**Calculated density of states near the Fermi level and mean nearest-neighbour distance of crystals of space group Cmmm**

We calculated the density of states near the Fermi level and mean nearest-neighbour distance of 10 crystals of space group Cmmm with PBE, running SIESTA 5.4.2, and the values are set out in the table below. The mean atomic mass listed in the table followed from the formula alone, not from the calculations.

| crystal | mean atomic mass (u) | DOS within 0.2 eV of the Fermi level (states/eV per atom) | mean nearest-neighbour distance (Å) |
|---|---|---|---|
| FeIr2Sn3 | 132.7 | 0.87 | 2.7288 |
| Al3Ni | 34.9 | 0.41 | 2.6387 |
| MnWO4 | 50.5 | 0.26 | 1.9602 |
| HfSi | 103.3 | 0.47 | 2.7241 |
| TiMoN | 52.6 | 0.78 | 2.0366 |
| FeNi2Sn3 | 88.2 | 0.67 | 2.6108 |
| MnCrO4 | 28.5 | 0.28 | 1.8968 |
| TaSnS4 | 71.3 | 0.31 | 2.4765 |
| MnMoO4 | 35.8 | 0.61 | 1.9618 |
| ZrMoS4 | 52.6 | 0.78 | 2.4392 |

The mean nearest-neighbour distance ranged from 1.8968 Å for MnCrO4 to 2.7288 Å for FeIr2Sn3. Crystals with a larger mean nearest-neighbour distance tended to have a higher mean atomic mass as well.

This did not hold for Al3Ni and TiMoN. The mean nearest-neighbour distance of Al3Ni was larger (2.6387 Å against 2.0366 Å), while its mean atomic mass was lower (34.9 u against 52.6 u). Although Al3Ni and FeNi2Sn3 hardly differed in mean nearest-neighbour distance (2.6387 Å against 2.6108 Å), they differed clearly in mean atomic mass, which was 34.9 u for Al3Ni and 88.2 u for FeNi2Sn3. The series MnCrO4 1.8968 Å, MnMoO4 1.9618 Å, MnWO4 1.9602 Å, in which one element moved down its group, showed no steady trend in the mean nearest-neighbour distance.